# Minimum optical phonon frequency and elastic constant C33 in a set of crystals that contain manganese

Listed here are 11 crystals that contain manganese together with their minimum optical phonon frequency and elastic constant C33. The values come from PET-OMat-S calculations run in UPET 0.3.1.

```
crystal              min. optical phonon at Γ (cm⁻¹)  C33 (GPa)
MnSi2 (P4/mmm)                                 165.0        350
MnFe3 (R-3m)                                   153.5        309
VMn5Co4 (P4/mmm)                                75.6        268
MnCoPt6 (P4/mmm)                                73.2        267
La2MnCoO6 (R-3)                                 56.9        241
Mn4SiGe3 (R3)                                  134.4        231
MnFe3Co10 (P3m1)                                32.4        199
Mn2Fe2Ni (I4mm)                                148.6        144
Mn2PI (P-6m2)                                   59.4         84
LaMnPb2 (I4/mmm)                                41.8         54
Sc2Mn2N3Cl3 (P-6m2)                            -32.0         45
```

Of all entries, Sc2Mn2N3Cl3 shows the lowest minimum optical phonon frequency, -32.0 cm⁻¹, while MnSi2 shows the highest, 165.0 cm⁻¹. As a rule, the elastic constant C33 is higher where the minimum optical phonon frequency is higher, though the trend is not strict. The trend does not hold for Mn2Fe2Ni and MnCoPt6. Although Mn2Fe2Ni has a higher minimum optical phonon frequency (148.6 cm⁻¹ versus 73.2 cm⁻¹), its elastic constant C33 is lower, at 144 GPa compared with 267 GPa.

When reading the phonon frequencies in this table, treat a negative value as an imaginary frequency. It indicates that this form of the structure is not stable.